Using MACE 0.3.16 with MACE-MPA-0, we calculated the density and elastic constant C12 of 10 crystals that contain tantalum. The table summarizes the values.

```
crystal             density (g/cm³)  C12 (GPa)
YTaNi2Sn2 (R3m)                 8.8       81.3
Ba2TaNbO6 (P4/mmm)              7.5       92.3
TaNb (P4/nmm)                  12.4      149.8
TaNb2Co8Mo (R3m)               10.2      176.1
TaMo3C4 (Pm-3m)                10.0      208.8
TiTaNb2N4 (R-3m)                9.2      209.1
Ta6RhIr (Pm-3)                 16.9      223.4
TaCrN2 (R-3m)                  11.3      237.8
TaPt2 (I4/mmm)                 19.2      290.7
TaMoN2 (P4/mmm)                11.8      453.7
```

The highest elastic constant C12 in the table belongs to TaMoN2 (453.7 GPa), and the lowest belongs to YTaNi2Sn2 (81.3 GPa). The density and the elastic constant C12 mostly move in the same direction. A crystal with a higher density usually also has a higher elastic constant C12.

Comparing TaNb with TiTaNb2N4 shows an exception. The density of TaNb is higher (12.4 g/cm³ against 9.2 g/cm³), while its elastic constant C12 is lower (149.8 GPa against 209.1 GPa). Another exception is Ta6RhIr compared with TaMoN2. The density of Ta6RhIr is higher, at 16.9 g/cm³ versus 11.8 g/cm³, but its elastic constant C12 (223.4 GPa) is lower than that of TaMoN2 (453.7 GPa). Averaged over the 3 crystals that contain nitrogen, the elastic constant C12 is 300.2 GPa, compared with 174.6 GPa for the rest.